### Calculated density and mean nearest-neighbour distance of crystals of space group P-6m2 that contain niobium

We calculated the density and mean nearest-neighbour distance of 14 crystals of space group P-6m2 that contain niobium with r2SCAN in VASP. The table collects the results. The mean atomic mass is not computed but derived from the chemical formula.

| crystal | density (g/cm³) | mean atomic mass (u) | mean nearest-neighbour distance (Å) |
|---|---|---|---|
| TiNbCN | 5.660 | 41.7 | 2.084 |
| ZrTiNb | 6.663 | 77.3 | 2.813 |
| Nb2CrN3 | 7.747 | 46.6 | 2.155 |
| Nb2MoN3 | 8.443 | 54.0 | 2.207 |
| NbMoN2 | 8.590 | 54.2 | 2.184 |
| TaNb4C5 | 8.779 | 61.3 | 2.269 |
| NbCu6Mo | 9.122 | 71.3 | 2.573 |
| TaNb5N6 | 9.301 | 60.8 | 2.228 |
| NbCo6Mo | 9.874 | 67.8 | 2.458 |
| Ta2NbC3 | 10.349 | 81.8 | 2.144 |
| NbRh6Mo | 11.737 | 100.8 | 2.697 |
| Ta2NbCN2 | 12.318 | 82.5 | 2.239 |
| TiNbIr6 | 18.347 | 161.8 | 2.725 |
| NbIr6Mo | 19.002 | 167.8 | 2.722 |

In general, the mean atomic mass is higher for crystals whose mean nearest-neighbour distance is larger. One exception is TaNb4C5, whose mean nearest-neighbour distance (2.269 Å) is larger than that of Ta2NbC3 (2.144 Å) while its mean atomic mass (61.3 u) is lower than that of Ta2NbC3 (81.8 u). For NbRh6Mo and NbIr6Mo, the mean nearest-neighbour distance is almost the same (2.697 Å, 2.722 Å), while the mean atomic mass differs clearly (100.8 u, 167.8 u).